The following 9 point defects in crystals that contain gallium are shown with outward shift of the neighbours and maximum gap near the Fermi level. The calculations used PBEsol and were run in Quantum ESPRESSO 7.5.

| crystal | crystal structure | defect | mean outward shift of neighbours (Å) | max. gap near the Fermi level (eV) |
|---|---|---|---|---|
| Ga4As3P | Cm | Ga vacancy (site 2 of 4), cell of 31 atoms | -0.22 | 0.469 |
| YGa3N4 | P-43m | Ga-on-Y antisite, cell of 32 atoms | -0.20 | 1.291 |
| LaGaO3 | R-3c | Ga vacancy, cell of 29 atoms | 0.05 | 3.802 |
| GaInCdO4 | R3m | O vacancy (next to 1 Cd and 3 In), cell of 27 atoms | -0.09 | 0.936 |
| AlGaIn4N6 | P3m1 | N vacancy (site 6 of 6), cell of 35 atoms | -0.10 | 0.570 |
| GaInP2 | R3m | P vacancy (next to 3 Ga and 1 In), cell of 27 atoms | -0.12 | 0.635 |
| ScGa2InO6 | R3 | Sc-on-In antisite, cell of 40 atoms | -0.05 | 3.144 |
| GaAl3N4 | Pm-3m | Al-on-Ga antisite, cell of 32 atoms | -0.03 | 2.283 |
| AlGa2N3 | Imm2 | N vacancy (next to 2 Al and 2 Ga), cell of 29 atoms | -0.04 | 2.363 |

The outward shift of the neighbours ranges from -0.22 Å for the Ga vacancy in Ga4As3P to 0.05 Å for the Ga vacancy in LaGaO3. Where the maximum gap near the Fermi level is larger, the outward shift of the neighbours is mostly larger as well. This does not hold for the Ga-on-Y antisite in YGa3N4 and the N vacancy in AlGaIn4N6. The Ga-on-Y antisite in YGa3N4 has the larger maximum gap near the Fermi level of the two, 1.291 eV against 0.570 eV. Its outward shift of the neighbours of -0.20 Å is smaller than the -0.10 Å of the N vacancy in AlGaIn4N6. Averaged over the 3 crystals that contain oxygen, the outward shift of the neighbours is -0.03 Å. For the others it is -0.12 Å.